# Crystals of space group Cm compared by band gaps

Below are calculated values of band gaps for 7 crystals of space group Cm. The calculations used r2SCAN0 in VASP 6.6.1. Before these calculations, each structure had been relaxed with rev-vdW-DF2. Unlike the other columns, the mean atomic mass follows directly from the formula.

```
crystal     mean atomic mass (u)  band gap (eV)
Sn3PbO4                       78          3.021
CdSn3O4                       67          2.234
GeSn3O4                       62          3.113
Co3BrCl5                      48          4.957
Co2NiBrCl5                    48          4.939
CoNi2BrCl5                    48          4.883
Ni3BrCl5                      48          5.038
```

Sorting by mean atomic mass roughly sorts by band gap in the opposite direction. The match is not exact. Sn3PbO4 and CdSn3O4 do not fit the tendency. The mean atomic mass is 78 u for Sn3PbO4 and 67 u for CdSn3O4. The band gap is 3.021 eV for Sn3PbO4 and 2.234 eV for CdSn3O4, so the band gap of Sn3PbO4 is larger.